For 6 crystals that contain zinc, the table gives the band gap, effective hole mass and effective electron mass as calculated with r2SCAN+D4. The calculations were run in the unnamed plane-wave code. The structures used here come from an earlier relaxation with r2SCAN, not with the method used for these values.

<table>
<tr><th>crystal</th><th>band gap (eV)</th><th>hole mass (mₑ)</th><th>electron mass (mₑ)</th></tr>
<tr><td>Mg2ZnCd2HgTe6 (P1)</td><td>1.4</td><td>0.3</td><td>0.12</td></tr>
<tr><td>MgZn4HgSe2S4 (Cm)</td><td>1.5</td><td>0.5</td><td>0.17</td></tr>
<tr><td>Mg3Zn2HgSe2S4 (Cm)</td><td>1.8</td><td>0.5</td><td>0.21</td></tr>
<tr><td>Mg4ZnHgSe2S4 (Cm)</td><td>2.0</td><td>0.6</td><td>0.24</td></tr>
<tr><td>MgZnO2 (P3m1)</td><td>3.0</td><td>1.3</td><td>0.32</td></tr>
<tr><td>Mg5Zn2O7 (C2/m)</td><td>3.7</td><td>2.1</td><td>0.34</td></tr>
</table>

Mg5Zn2O7 has the largest effective electron mass in the table, 0.34 mₑ, and Mg2ZnCd2HgTe6 the smallest, 0.12 mₑ. The effective electron mass and the band gap put these crystals in the same order, all the way through.